### Computed values of formation energy, maximum zone-centre phonon frequency without LO shift and Young's modulus for crystals of space group C2/m

Listed here are the formation energy, maximum zone-centre phonon frequency without LO shift and Young's modulus of 13 crystals of space group C2/m, each value calculated with SevenNet-0 in SevenNet.

| crystal | formation energy (eV/atom) | max. phonon at Γ, no LO shift (cm⁻¹) | Young's modulus (GPa) |
|---|---|---|---|
| Co5Ir | 0.01 | 252 | 168 |
| ScInO3 | -2.53 | 621 | 87 |
| ScAl3Ga2N6 | -0.98 | 769 | 358 |
| ZrHfCo4Si4 | -0.81 | 461 | 149 |
| WMo2N3 | -0.41 | 705 | 360 |
| Li2VCoS4 | -0.89 | 316 | 59 |
| ScInCu2O4 | -1.79 | 661 | 89 |
| Ta8Nb2Ge5 | -0.14 | 256 | 96 |
| ZnSiO3 | -2.09 | 893 | 138 |
| Ge4Te2SeS | -0.13 | 163 | 90 |
| NiCu2Pt | -0.10 | 252 | 144 |
| Li2AlGaO4 | -2.37 | 590 | 177 |
| Nb4SiCN2 | -0.67 | 576 | 173 |

The maximum zone-centre phonon frequency without LO shift and the formation energy tend to move in opposite directions, with some exceptions. I note ScAl3Ga2N6 and ScInO3 as one departure from the rule. The maximum zone-centre phonon frequency without LO shift of ScAl3Ga2N6 (769 cm⁻¹) is higher than that of ScInO3 (621 cm⁻¹), and still its formation energy, -0.98 eV/atom, is higher than -2.53 eV/atom. The same break occurs between WMo2N3 and Li2VCoS4, too. In my data WMo2N3 has a maximum zone-centre phonon frequency without LO shift of 705 cm⁻¹ and Li2VCoS4 one of 316 cm⁻¹, so the maximum zone-centre phonon frequency without LO shift of WMo2N3 is higher. Even so, the formation energy of WMo2N3 comes out at -0.41 eV/atom, which is higher than the -0.89 eV/atom of Li2VCoS4. The 4 crystals that contain oxygen have a mean formation energy of -2.19 eV/atom, the others one of -0.46 eV/atom.